## Point defects in crystals that contain germanium: substitution energy and distance to the site's neighbours

Here we look at 11 point defects in crystals that contain germanium. Their substitution energy and distance to the site's neighbours were calculated with r2SCAN in VASP and are given in the table.

| crystal | crystal structure | defect | substitution energy (eV) | mean distance to neighbours (Å) |
|---|---|---|---|---|
| Si4Ge | R3m | Sn-doped, cell of 30 atoms | 0.6 | 2.534 |
| ZnCu2GeTe4 | I-42m | In-doped, cell of 32 atoms | -0.9 | 2.826 |
| Ge3Sn3TeSe5 | P3m1 | Sb-doped, cell of 36 atoms | 1.2 | 3.097 |
| ThGeO4 | I4_1/amd | Ta-doped, cell of 36 atoms | 6.4 | 2.244 |
| AlGeP | P3m1 | Pb-doped, cell of 24 atoms | 1.2 | 2.605 |
| Si5Ge2C | I-4 | Mg-doped, cell of 32 atoms | 2.5 | 2.520 |
| Si4GeC3 | Amm2 | P-doped, cell of 32 atoms | -1.7 | 2.160 |
| ZnGeO3 | R3c | Al-doped, cell of 40 atoms | -2.3 | 1.901 |
| SiGe5N8 | R-3m | Bi-doped, cell of 28 atoms | 4.6 | 2.120 |
| Be2SiGeP4 | I-4 | Sn-doped, cell of 32 atoms | 2.5 | 2.472 |
| LaPd2Ge2 | I4/mmm | Ba-doped, cell of 25 atoms | 1.3 | 3.397 |

We see no clear link between the substitution energy and the distance to the site's neighbours among these crystals. Of the crystals in the table, Ta-doped ThGeO4 has the highest substitution energy, at 6.4 eV, and Al-doped ZnGeO3 has the lowest substitution energy, at -2.3 eV.